We calculated the Fermi velocity and density of states near the Fermi level for 11 crystals of the CsCl type with PBEsol in PySCF, and the results are listed below. Before these calculations, the crystal structures had been relaxed with a different method, r2SCAN. One column is different from the rest: the mean atomic mass follows from the formula and is not a calculated result.

```
crystal  mean Fermi velocity (×10⁵ m/s)  mean atomic mass (u)  DOS within 0.2 eV of the Fermi level (states/eV per atom)
PbSe                                5.1                   143                                                       0.49
SnTe                                7.6                   123                                                       0.70
CdAg                               15.6                   110                                                       0.25
SnSe                                7.0                    99                                                       0.52
ZnAg                               14.2                    87                                                       0.24
YAs                                 3.7                    82                                                       0.60
VRh                                 3.1                    77                                                       1.43
VRu                                 3.3                    76                                                       1.52
GeSe                                7.7                    76                                                       0.59
AlRu                                5.7                    64                                                       0.77
VCu                                 2.2                    57                                                       1.06
```

The Fermi velocity runs from 2.2 ×10⁵ m/s for VCu up to 15.6 ×10⁵ m/s for CdAg. As a general tendency, the Fermi velocity is lower where the density of states near the Fermi level is higher. The trend is not followed by SnTe and PbSe. The density of states near the Fermi level of SnTe is higher (0.70 states/eV per atom, against 0.49 states/eV per atom for PbSe), while the Fermi velocity of SnTe, at 7.6 ×10⁵ m/s, is higher than the 5.1 ×10⁵ m/s of PbSe. Look at the series GeSe 7.7 ×10⁵ m/s, SnSe 7.0 ×10⁵ m/s, PbSe 5.1 ×10⁵ m/s. Only one element is swapped, each time for the next one down its group, and the Fermi velocity goes down every time.